## Crystals of three elements: volume per atom, density and bulk modulus

The following table gives the calculated volume per atom, density and bulk modulus for each of 11 crystals of three elements. All values were obtained with MACE-MPA-0 in MACE.

```json
[
  {"crystal": "Ta5NbC6", "structure": "Cmmm", "volume per atom (Å³)": 11.220, "density (g/cm³)": 13.2, "bulk modulus (GPa)": 377},
  {"crystal": "Hf6CO", "structure": "P312", "volume per atom (Å³)": 17.713, "density (g/cm³)": 12.9, "bulk modulus (GPa)": 144},
  {"crystal": "W2Si3Ge", "structure": "Cm", "volume per atom (Å³)": 13.921, "density (g/cm³)": 10.4, "bulk modulus (GPa)": 273},
  {"crystal": "Ta3Se3S", "structure": "Cm", "volume per atom (Å³)": 19.081, "density (g/cm³)": 10.1, "bulk modulus (GPa)": 108},
  {"crystal": "FeCoSn2", "structure": "P6/mmm", "volume per atom (Å³)": 17.378, "density (g/cm³)": 8.4, "bulk modulus (GPa)": 122},
  {"crystal": "In3CoNi2", "structure": "Cmmm", "volume per atom (Å³)": 17.574, "density (g/cm³)": 8.2, "bulk modulus (GPa)": 90},
  {"crystal": "Fe4Co3Ni", "structure": "Cmmm", "volume per atom (Å³)": 11.684, "density (g/cm³)": 8.2, "bulk modulus (GPa)": 196},
  {"crystal": "Ti6CuIr", "structure": "Pm-3", "volume per atom (Å³)": 15.442, "density (g/cm³)": 7.3, "bulk modulus (GPa)": 154},
  {"crystal": "NbMnB4", "structure": "Pmmm", "volume per atom (Å³)": 8.713, "density (g/cm³)": 6.1, "bulk modulus (GPa)": 210},
  {"crystal": "NbAl2Ni", "structure": "Heusler", "volume per atom (Å³)": 14.082, "density (g/cm³)": 6.1, "bulk modulus (GPa)": 147},
  {"crystal": "Sc3Al2N5", "structure": "I4/mmm", "volume per atom (Å³)": 10.491, "density (g/cm³)": 4.1, "bulk modulus (GPa)": 203}
]
```

The bulk modulus is highest for Ta5NbC6, which reaches 377 GPa, and lowest for In3CoNi2, which has 90 GPa. On the whole, crystals with a larger volume per atom have a lower bulk modulus. The tendency does not hold in every case. Compare Ta5NbC6 and NbMnB4: the former has the larger volume per atom (11.220 Å³ against 8.713 Å³), but its bulk modulus is higher (377 GPa against 210 GPa). Consider, too, W2Si3Ge and Sc3Al2N5. Here W2Si3Ge has the larger volume per atom, 13.921 Å³ against 10.491 Å³, while its bulk modulus of 273 GPa is higher than that of Sc3Al2N5 (203 GPa).